The table covers 12 crystals that contain iridium. Their c-axis Drude plasma energy and entropy at 298 K were obtained from calculations with PBEsol in VASP 6.6.1.

```
crystal  structure  c-axis Drude plasma energy (eV)  entropy at 298 K (J/(K·mol of atoms))
CuIr        P4/mmm                             6.26                                   36.7
NbIr        P4/mmm                             7.84                                   36.1
PdIr        P4/mmm                             7.59                                   35.7
RhIr        P4/mmm                             9.79                                   32.8
IrRu        P4/mmm                             9.91                                   32.2
IrRu       WC type                             8.06                                   31.3
IrRu         P-3m1                             7.02                                   31.2
NiIrRu2      P-6m2                             6.17                                   30.6
Al2Ir       P4/mmm                             5.45                                   29.9
CaIrSi3       I4mm                             4.80                                   27.6
LiIr       WC type                             0.51                                   27.1
IrO2        rutile                             3.24                                   16.5
```

Of all entries, the entropy at 298 K is highest for CuIr, at 36.7 J/(K·mol of atoms), and lowest for IrO2, at 16.5 J/(K·mol of atoms). Across the table, entropy at 298 K and c-axis Drude plasma energy largely rise together. Compare CuIr and IrRu (P4/mmm): entropy at 298 K 36.7 J/(K·mol of atoms) and 32.2 J/(K·mol of atoms), c-axis Drude plasma energy 6.26 eV and 9.91 eV. Despite the higher entropy at 298 K, CuIr has the lower c-axis Drude plasma energy. CaIrSi3 and LiIr are close in entropy at 298 K, at 27.6 J/(K·mol of atoms) and 27.1 J/(K·mol of atoms), yet their c-axis Drude plasma energy differs markedly, 4.80 eV for CaIrSi3 and 0.51 eV for LiIr.